For each of 7 films that contain hydrogen, the following table gives the band gap and surface energy as calculated with PBEsol in FLEUR.

\begin{tabular}{lrrrr}
\hline
crystal & crystal structure & film & band gap (eV) & surface energy (J/m²) \\
\hline
NaH(001) & rock salt & 7.2 Å & 3.3 & 0.23 \\
BaHCl(100) & P4/nmm & 10.9 Å & 3.3 & 0.49 \\
LiH(110) & rock salt & 9.8 Å & 2.7 & 0.81 \\
BaH2(001) & Pnma & 15.5 Å & 2.5 & 0.51 \\
Ca2HN(10-10) & P-3m1 & 9.0 Å & 1.3 & 0.84 \\
NiH(001) & rock salt & 9.2 Å & 0.0 & 1.58 \\
LaH2(110) & fluorite & 9.9 Å & 0.0 & 0.95 \\
\hline
\end{tabular}

Moving to entries with a larger band gap, one usually finds that the surface energy is lower. An exception is LiH(110): its band gap (2.7 eV) is larger than that of BaH2(001) (2.5 eV), yet its surface energy, 0.81 J/m², is higher than that of BaH2(001) (0.51 J/m²).